**Results for crystals of space group C2/m: density, mean nearest-neighbour distance and net spin moment per atom**

The table lists density, mean nearest-neighbour distance and net spin moment per atom for 12 crystals of space group C2/m. We compute all values with PBE in VASP.

| crystal | density (g/cm³) | mean nearest-neighbour distance (Å) | net moment per atom (μB) |
|---|---|---|---|
| Fe5Ni2 | 8.2 | 2.4379 | 2.0 |
| Co2Ir | 14.0 | 2.5375 | 1.2 |
| CoNi2Ru | 9.8 | 2.5247 | 0.7 |
| NiPd | 10.4 | 2.5478 | 0.5 |
| Na2CrInO4 | 4.9 | 2.1573 | 0.4 |
| Na2CoSnO4 | 5.1 | 2.1889 | 0.4 |
| Mg2FeB6 | 3.5 | 1.9483 | 0.2 |
| Mn4ZnO8 | 4.6 | 1.9469 | 0.1 |
| PtMoPb2Cl12 | 3.7 | 2.4267 | 0.1 |
| TaVSe5 | 4.6 | 2.3780 | 0.1 |
| TiWSn6 | 8.6 | 2.9565 | 0.1 |
| MgMnS2 | 3.4 | 2.5957 | 0.0 |

The density is highest for Co2Ir (14.0 g/cm³) and lowest for MgMnS2 (3.4 g/cm³). The density and the net spin moment per atom tend to rise together here: a higher density usually comes with a larger net spin moment per atom. NiPd and Fe5Ni2 do not fit the tendency. With the higher density (10.4 g/cm³ against 8.2 g/cm³), NiPd still has the smaller net spin moment per atom (0.5 μB against 2.0 μB). For the 3 entries that contain cobalt, the mean density comes to 9.6 g/cm³. The other entries give 5.8 g/cm³. PBE usually gives volumes slightly larger than measured, and so densities slightly too low.